Computed maximum atomic spin moment and volume per atom in crystals that contain manganese

Calculations with PBE, performed in VASP, provide the maximum atomic spin moment and volume per atom of the 21 crystals that contain manganese gathered in the following table.

| crystal | max. spin moment of an atom (μB) | volume per atom (Å³) |
|---|---|---|
| NdMn6Si5Ge (P6mm) | 2.7 | 13.6 |
| V3Mn3Ga5 (P6_3/mmc) | 2.7 | 14.4 |
| Rb2Mn5Sb4 (Cmcm) | 3.9 | 26.1 |
| Ta3MnRu4C2 (P4/mbm) | 0.0 | 12.9 |
| Nb4MnAs (P4/mcc) | 0.9 | 16.9 |
| MnCo2Ni2Pt2Ru (P4/mmm) | 3.4 | 12.9 |
| Mn3O4 (I4_1/amd) | 4.3 | 11.7 |
| MnNi3C3 (Pnma) | 2.8 | 9.6 |
| Mg8Mn2Zn3C4 (Cmmm) | 2.5 | 14.2 |
| MnSnAs (Fddd) | 2.6 | 18.1 |
| Sc2Mn2Os3B4 (Pbam) | 0.5 | 11.2 |
| La3Mn3Sb4 (Fdd2) | 3.3 | 25.5 |
| ScMn2Al9 (P6/mmm) | 1.6 | 15.8 |
| Mn5SiP3 (C2/c) | 2.3 | 12.8 |
| MnFeCoNi9 (P4mm) | 3.3 | 11.1 |
| Mn3PdSb12 (P-1) | 2.4 | 25.9 |
| SrMn2Sn2 (Cmcm) | 3.4 | 24.8 |
| TiMnRh2 (Heusler) | 3.8 | 14.5 |
| MnPtS2 (P-3m1) | 3.5 | 15.9 |
| LiNbMnO4 (P4_322) | 4.4 | 11.8 |
| ScMnB3C (Pbam) | 0.0 | 8.4 |

There is no evident connection here between the maximum atomic spin moment and the volume per atom. The mean maximum atomic spin moment is 0.7 μB among the 3 crystals that contain scandium and 2.9 μB among the remaining ones.